## Table of minimum optical phonon frequency, density, mean nearest-neighbour distance and maximum zone-centre phonon frequency without LO shift: crystals that contain lithium

Here are the minimum optical phonon frequency, density, mean nearest-neighbour distance and maximum zone-centre phonon frequency without LO shift of 11 crystals that contain lithium. None of these values is taken from experiment: each comes from my own r2SCAN calculation in GPAW 26.7.0.

| crystal | structure | min. optical phonon at Γ (cm⁻¹) | density (g/cm³) | mean nearest-neighbour distance (Å) | max. phonon at Γ, no LO shift (cm⁻¹) |
|---|---|---|---|---|---|
| LiAlH4 | I4_1/a | 135.22 | 1.19 | 1.7034 | 1797.28 |
| NaLi2Sb | Heusler | 138.48 | 3.32 | 2.9524 | 300.93 |
| Li2Te | antifluorite | 251.64 | 3.38 | 2.8272 | 302.00 |
| Cs2LiLaCl6 | Fm-3m | 25.32 | 3.38 | 2.8438 | 278.21 |
| Li2CdSn | Heusler | 75.21 | 5.44 | 2.8954 | 303.88 |
| LiPd | WC type | 198.03 | 6.79 | 2.6194 | 401.62 |
| LiPb | Fd-3m | 76.49 | 7.03 | 3.2028 | 201.15 |
| LiGa2Pd | Heusler | 143.19 | 7.36 | 2.6454 | 353.82 |
| LiMgPtSn | F-43m | 115.98 | 8.54 | 2.7934 | 343.63 |
| Li2CdIr | F-43m | 137.24 | 8.62 | 2.7113 | 371.64 |
| LiGaPd2 | Heusler | 143.25 | 8.86 | 2.6021 | 410.93 |

The maximum zone-centre phonon frequency without LO shift ranges from 201.15 cm⁻¹ for LiPb up to 1797.28 cm⁻¹ for LiAlH4. In most cases, the crystal with the larger mean nearest-neighbour distance has the lower maximum zone-centre phonon frequency without LO shift. I note an exception in NaLi2Sb and Cs2LiLaCl6: NaLi2Sb has the larger mean nearest-neighbour distance (2.9524 Å, against 2.8438 Å for Cs2LiLaCl6), while its maximum zone-centre phonon frequency without LO shift of 300.93 cm⁻¹ is higher than the 278.21 cm⁻¹ of Cs2LiLaCl6.